# Density of states near the Fermi level and defect formation energy in a set of nitrogen vacancies in crystals that contain nitrogen

For 12 nitrogen vacancies in crystals that contain nitrogen, the density of states near the Fermi level and defect formation energy given below were calculated with PBE using VASP.

<table>
<tr><th>crystal</th><th>crystal structure</th><th>defect</th><th>DOS within 0.4 eV of the Fermi level (states/eV per atom)</th><th>defect formation energy (eV)</th></tr>
<tr><td>Ti2N</td><td>I4_1/amd</td><td>N vacancy, cell of 29 atoms</td><td>0.616</td><td>0.488</td></tr>
<tr><td>W6MoN7</td><td>Cm</td><td>N vacancy (site 5 of 7), cell of 41 atoms</td><td>0.456</td><td>-0.470</td></tr>
<tr><td>ZrTi3N4</td><td>Cmmm</td><td>N vacancy (next to 4 Ti and 2 Zr), cell of 31 atoms</td><td>0.424</td><td>2.709</td></tr>
<tr><td>Hf3NbN4</td><td>Pm-3m</td><td>N vacancy (next to 6 Hf), cell of 31 atoms</td><td>0.386</td><td>3.121</td></tr>
<tr><td>HfTi3CN3</td><td>R3m</td><td>N vacancy (site 3 of 3), cell of 31 atoms</td><td>0.377</td><td>2.553</td></tr>
<tr><td>ZrN</td><td>I4/mmm</td><td>N vacancy, +3% biaxial strain in the (001) plane, cell of 31 atoms</td><td>0.376</td><td>-0.404</td></tr>
<tr><td>Ti2CN</td><td>P4/mmm</td><td>N vacancy, cell of 31 atoms</td><td>0.307</td><td>2.647</td></tr>
<tr><td>HfN</td><td>NiAs type</td><td>N vacancy, −3% biaxial strain in the (0001) plane, cell of 35 atoms</td><td>0.305</td><td>0.106</td></tr>
<tr><td>Hf5CN4</td><td>R-3m</td><td>N vacancy (site 2 of 2), cell of 29 atoms</td><td>0.286</td><td>3.154</td></tr>
<tr><td>NbN</td><td>Amm2</td><td>N vacancy, −0.75% biaxial strain in the (11-20) plane, cell of 31 atoms</td><td>0.250</td><td>1.967</td></tr>
<tr><td>TaN</td><td>NiAs type</td><td>N vacancy, cell of 35 atoms</td><td>0.237</td><td>2.588</td></tr>
<tr><td>Ga2AsN</td><td>P3m1</td><td>N vacancy, cell of 35 atoms</td><td>0.164</td><td>0.051</td></tr>
</table>

In this table, the defect formation energy and the density of states near the Fermi level show no clear relation. Of the crystals listed, 3 contain carbon. Their mean defect formation energy is 2.785 eV, compared with 1.128 eV for the others.

Only neutral defects appear, and their energies are taken relative to the pure elements.